Crystals that contain gallium compared by effective electron mass and effective hole mass

Take 8 crystals that contain gallium. Their effective electron mass and effective hole mass were worked out with PBEsol in GPAW, and that is what the table shows. The geometries used here come from an earlier relaxation with PBE. We didn't calculate the mean atomic mass. You can read it off the chemical formula.

| crystal | electron mass (mₑ) | hole mass (mₑ) | mean atomic mass (u) |
|---|---|---|---|
| GaAlAs2 (P-4m2) | 0.06 | 0.1 | 62 |
| Ga8As3P5 (Pm) | 0.15 | 0.2 | 59 |
| GaAlN2 (P-4m2) | 0.24 | 0.5 | 31 |
| AlGa2InO6 (Cm) | 0.24 | 3.0 | 38 |
| Sc2GaInO6 (P-3m1) | 0.28 | 0.7 | 37 |
| ScGa2InO6 (P-3m1) | 0.28 | 2.1 | 40 |
| Al4GaInB2P8 (Pm) | 0.35 | 0.3 | 35 |
| ScAl2GaO6 (R3) | 0.43 | 1.7 | 26 |

If you sort by effective electron mass, the mean atomic masses tend to drop as you go, so a larger effective electron mass mostly goes with a lower mean atomic mass. The tendency does not hold for every pair. Sc2GaInO6 has the larger effective electron mass (0.28 mₑ against 0.24 mₑ for GaAlN2), yet its mean atomic mass of 37 u is higher than that of GaAlN2, at 31 u.

Averaged over the 3 crystals that contain scandium, the effective electron mass is 0.33 mₑ. For the remaining ones it is 0.21 mₑ. If you run down the column, ScAl2GaO6 has the largest effective electron mass at 0.43 mₑ, and GaAlAs2 has the smallest at 0.06 mₑ. These calculations don't tell us whether all of these crystals can actually be made, and some of them exist only on paper.